# Sheets that contain zirconium compared by mean nearest-neighbour distance and ionisation energy

Using Quantum ESPRESSO with LDA, we calculated the mean nearest-neighbour distance and ionisation energy of 7 sheets that contain zirconium. Here are the numbers.

```json
[
  {"crystal": "ZrS2", "form": "5 layers", "mean nearest-neighbour distance (Å)": 2.53, "ionisation energy (eV)": 6.34},
  {"crystal": "ZrHfI2N2", "form": "single layer", "mean nearest-neighbour distance (Å)": 2.43, "ionisation energy (eV)": 5.14},
  {"crystal": "ZrO2", "form": "single layer", "mean nearest-neighbour distance (Å)": 2.09, "ionisation energy (eV)": 8.18},
  {"crystal": "ZrS3", "form": "single layer", "mean nearest-neighbour distance (Å)": 2.33, "ionisation energy (eV)": 6.05},
  {"crystal": "ZrSeS", "form": "4 layers", "mean nearest-neighbour distance (Å)": 2.57, "ionisation energy (eV)": 5.84},
  {"crystal": "ZrSe2", "form": "single layer", "mean nearest-neighbour distance (Å)": 2.65, "ionisation energy (eV)": 5.67},
  {"crystal": "ZrBrN", "form": "single layer", "mean nearest-neighbour distance (Å)": 2.32, "ionisation energy (eV)": 6.57}
]
```

The ionisation energy is highest for ZrO2 (8.18 eV) and lowest for ZrHfI2N2 (5.14 eV). There is a tendency for a larger mean nearest-neighbour distance to come with a lower ionisation energy, with some exceptions. For ZrSeS against ZrHfI2N2 it works the other way: the larger mean nearest-neighbour distance belongs to ZrSeS (2.57 Å against 2.43 Å), but the ionisation energy of ZrSeS is higher (5.84 eV against 5.14 eV).